## Crystals with the Heusler structure: minimum optical phonon frequency, mean nearest-neighbour distance and maximum zone-centre phonon frequency without LO shift

The table below holds the minimum optical phonon frequency, mean nearest-neighbour distance and maximum zone-centre phonon frequency without LO shift for 10 crystals with the Heusler structure. All values are computed with PBEsol in GPAW 26.7.0.

| crystal | min. optical phonon at Γ (cm⁻¹) | mean nearest-neighbour distance (Å) | max. phonon at Γ, no LO shift (cm⁻¹) |
|---|---|---|---|
| Al2CoCu | 159.7 | 2.505 | 331.01 |
| NbAlFe2 | 234.6 | 2.537 | 346.64 |
| LiAl2Rh | 211.6 | 2.599 | 455.77 |
| LiGa2Pd | 145.6 | 2.640 | 364.85 |
| Li2CdPd | 94.3 | 2.673 | 414.74 |
| LiGaAg2 | 102.4 | 2.708 | 358.31 |
| LiIn2Pd | 125.1 | 2.820 | 321.76 |
| AuPd2Bi | 100.7 | 2.849 | 135.31 |
| CuHg2Bi | -43.4 | 3.061 | 80.75 |
| RbKAu2 | 31.7 | 3.424 | 107.59 |

In this table RbKAu2 reaches the largest mean nearest-neighbour distance, 3.424 Å, while Al2CoCu has the smallest mean nearest-neighbour distance, 2.505 Å. As a rule, the mean nearest-neighbour distance is smaller where the minimum optical phonon frequency is higher, though not in every case. This does not hold for LiIn2Pd and Li2CdPd: LiIn2Pd has the higher minimum optical phonon frequency of the two, 125.1 cm⁻¹ against 94.3 cm⁻¹, and still the larger mean nearest-neighbour distance, 2.820 Å against 2.673 Å. In this table, a negative frequency stands for an imaginary one. An imaginary frequency means that the structure is not stable in this form.